# Calculated values of minimum direct gaps across crystals of space group R3m

What follows is a table of minimum direct gaps for 11 crystals of space group R3m, computed with GPAW at the HSE06@PBE level. The crystal structures used here had already been relaxed with r2SCAN+D3(BJ) before these calculations were run. The mean atomic mass listed here follows from the formula and is therefore independent of the calculations.

```
crystal,mean atomic mass (u),minimum direct gap (eV)
Al2SeS,41.2,3.267
WS2,82.7,2.369
MoS2,53.4,2.192
MoSe2,84.6,1.929
GaInS2,62.2,1.831
HgPbS2,118.0,1.785
InS,73.4,1.554
Ga2TeS,74.8,1.127
InSe,96.9,0.996
InTe,121.2,0.848
HgSnSe2,119.3,0.646
```

The mean atomic masses and minimum direct gaps in the table broadly move in opposite directions, so that a crystal with a higher mean atomic mass usually has a smaller minimum direct gap. Set against GaInS2, WS2 breaks the pattern: with 82.7 u its mean atomic mass is higher than the 62.2 u of GaInS2, but with 2.369 eV its minimum direct gap is larger than the 1.831 eV of GaInS2.

The same kind of departure appears when MoSe2 is compared with InS. The mean atomic mass of MoSe2 is higher, at 84.6 u versus 73.4 u, while its minimum direct gap is larger, at 1.929 eV versus 1.554 eV. A close match in mean atomic mass does not imply a close match in minimum direct gap, as the comparison of HgPbS2 and HgSnSe2 shows: their mean atomic masses are 118.0 u and 119.3 u, their minimum direct gaps 1.785 eV and 0.646 eV.